Below are calculated values of the densities for 20 crystals that contain carbon, obtained with AM05 in SIESTA 5.4.2. Unlike the other columns, the mean atomic mass comes straight from the chemical formula and was not calculated.

```
crystal             density (g/cm³)  mean atomic mass (u)
Si22SnC (Amm2)                  2.6                 31.19
Zr4C3N (Pm-3m)                  6.9                 51.87
Nb2C (CdI2 type)                7.9                 65.94
SiGe4C (Cm)                     4.8                 55.10
Ti3Mo3Si2C4 (P3m1)              6.3                 44.64
SiGe8SnC2 (Cm)                  5.2                 62.65
La6ZnInC2 (P4/mmm)              6.3                103.77
TiSiC2 (P6_3mc)                 3.6                 24.99
SiC (wurtzite)                  3.2                 20.05
NbMoSiC (Pmn2_1)                7.4                 57.24
ZrSi6Ge3C4 (R3m)                4.3                 37.55
Al4C3 (R-3m)                    2.9                 20.57
SiC (R-3m)                      3.0                 20.05
Sc6In2CN (Fm-3m)                4.9                 52.54
Zr2CN (C2/m)                    7.0                 52.12
Li2CS3 (P6_3/mcm)               2.1                 20.35
SiC (zinc blende)               3.2                 20.05
Hf2Ti2CN (I-4m2)                9.3                 79.79
Ta3NbC4 (Pm-3m)                13.0                 85.47
HfTaVC3 (Imm2)                 11.5                 74.40
```

The density tends to follow the mean atomic mass, being higher for most crystals whose mean atomic mass is higher. A counterexample is SiGe8SnC2, whose mean atomic mass (62.65 u) is higher than that of Zr2CN (52.12 u) but whose density (5.2 g/cm³) is lower than the value for Zr2CN (7.0 g/cm³). That SiGe8SnC2 is less dense than Zr2CN while having heavier atoms follows from the larger volume per atom of SiGe8SnC2, 19.9 Å³ against 12.3 Å³, as density is mean atomic mass over volume per atom. Taken as a group, the 3 crystals that contain niobium average 9.4 g/cm³ in density, against 5.1 g/cm³ for all other entries.